# Crystals that contain aluminium: formation energy, mean nearest-neighbour distance and density

Below are formation energy, mean nearest-neighbour distance and density for 11 crystals that contain aluminium. They come from calculations with SevenNet-l3i5, carried out in SevenNet 0.13.0. The mean atomic mass column comes from the formulas, not from the calculations.

| crystal | structure | formation energy (eV/atom) | mean nearest-neighbour distance (Å) | mean atomic mass (u) | density (g/cm³) |
|---|---|---|---|---|---|
| Ta5AlSiC3 | R3m | -0.590 | 2.31 | 99.6 | 12.115 |
| Ca3NbAlO7 | I4mm | -2.864 | 2.03 | 29.3 | 3.836 |
| AlCo4Ge | P-6m2 | -0.235 | 2.37 | 55.9 | 8.021 |
| AlGa2N3 | Imm2 | -0.823 | 1.92 | 34.7 | 5.080 |
| Al4GaSb5 | Imm2 | -0.167 | 2.69 | 78.6 | 4.330 |
| Sc3AlInN5 | I4mm | -1.274 | 2.14 | 34.7 | 5.081 |
| GaAlN2 | Pmn2_1 | -0.975 | 1.92 | 31.2 | 4.636 |
| Al4CoNiPt2 | I4mm | -0.812 | 2.54 | 77.0 | 9.506 |
| TiAl2PbO6 | P4/mmm | -2.176 | 1.98 | 40.5 | 6.652 |
| YAlSi | Cmcm | -0.645 | 2.76 | 48.0 | 4.043 |
| V3Al | Pm-3n | -0.136 | 2.48 | 45.0 | 5.372 |

V3Al has the highest formation energy here, at -0.136 eV/atom, and Ca3NbAlO7 the lowest, at -2.864 eV/atom. In most pairs of crystals, the one with the higher mean atomic mass also has the higher formation energy. The tendency does not hold for Ta5AlSiC3 and V3Al. Although Ta5AlSiC3 has the higher mean atomic mass, 99.6 u compared with 45.0 u, its formation energy of -0.590 eV/atom is lower than the -0.136 eV/atom of V3Al. The same kind of departure appears for TiAl2PbO6 and GaAlN2. Here TiAl2PbO6 reaches a higher mean atomic mass, 40.5 u as opposed to 31.2 u, and still its formation energy is lower, at -2.176 eV/atom compared with -0.975 eV/atom for GaAlN2.